### The maximum zone-centre phonon frequency without LO shift, density of states near the Fermi level and volume per atom of crystals that contain vanadium

The values in the table below are the maximum zone-centre phonon frequency without LO shift, density of states near the Fermi level and volume per atom of 7 crystals that contain vanadium, calculated with r2SCAN using the unnamed code.

| crystal | structure | max. phonon at Γ, no LO shift (cm⁻¹) | DOS within 0.2 eV of the Fermi level (states/eV per atom) | volume per atom (Å³) |
|---|---|---|---|---|
| HfVMo2 | P2/m | 266.59 | 1.050 | 16.3 |
| ScVMo2 | P2/m | 296.61 | 0.921 | 16.1 |
| VAl3 | I4/mmm | 401.01 | 0.157 | 14.4 |
| VSi2 | Fddd | 483.83 | 0.423 | 12.5 |
| V3Co | Pm-3n | 378.80 | 0.643 | 12.3 |
| V3Ni2 | I4/mmm | 314.90 | 0.870 | 11.9 |
| V2C | CdI2 type | 683.96 | 0.402 | 10.8 |

The density of states near the Fermi level and the maximum zone-centre phonon frequency without LO shift broadly run against each other here, so that a higher density of states near the Fermi level usually comes with a lower maximum zone-centre phonon frequency without LO shift. An example that does not follow the pattern is VSi2, whose density of states near the Fermi level of 0.423 states/eV per atom exceeds the 0.157 states/eV per atom of VAl3, while the maximum zone-centre phonon frequency without LO shift of VSi2 (483.83 cm⁻¹) is higher than that of VAl3 (401.01 cm⁻¹). Of all the crystals in the table, V2C has the highest maximum zone-centre phonon frequency without LO shift, at 683.96 cm⁻¹, while HfVMo2 has the lowest, at 266.59 cm⁻¹.